All values in the table come from RPBE calculations in the unnamed code, and they cover the volume per atom and density of 12 crystals with the diamond structure.

```json
[
  {"crystal": "C", "volume per atom (Å³)": 5.78, "density (g/cm³)": 3.45},
  {"crystal": "Fe", "volume per atom (Å³)": 14.86, "density (g/cm³)": 6.24},
  {"crystal": "Be", "volume per atom (Å³)": 15.10, "density (g/cm³)": 0.99},
  {"crystal": "Co", "volume per atom (Å³)": 15.37, "density (g/cm³)": 6.37},
  {"crystal": "Cu", "volume per atom (Å³)": 20.18, "density (g/cm³)": 5.23},
  {"crystal": "Ru", "volume per atom (Å³)": 20.66, "density (g/cm³)": 8.12},
  {"crystal": "P", "volume per atom (Å³)": 21.27, "density (g/cm³)": 2.42},
  {"crystal": "Os", "volume per atom (Å³)": 21.73, "density (g/cm³)": 14.54},
  {"crystal": "Ti", "volume per atom (Å³)": 24.68, "density (g/cm³)": 3.22},
  {"crystal": "Pd", "volume per atom (Å³)": 25.62, "density (g/cm³)": 6.90},
  {"crystal": "In", "volume per atom (Å³)": 40.53, "density (g/cm³)": 4.70},
  {"crystal": "Mg", "volume per atom (Å³)": 42.33, "density (g/cm³)": 0.95}
]
```

Between the density and the volume per atom there is no clear connection in these results. Density is the mean atomic mass divided by the volume per atom. With the mass in u and the volume in Å³, multiplying by 1.6605 gives g/cm³.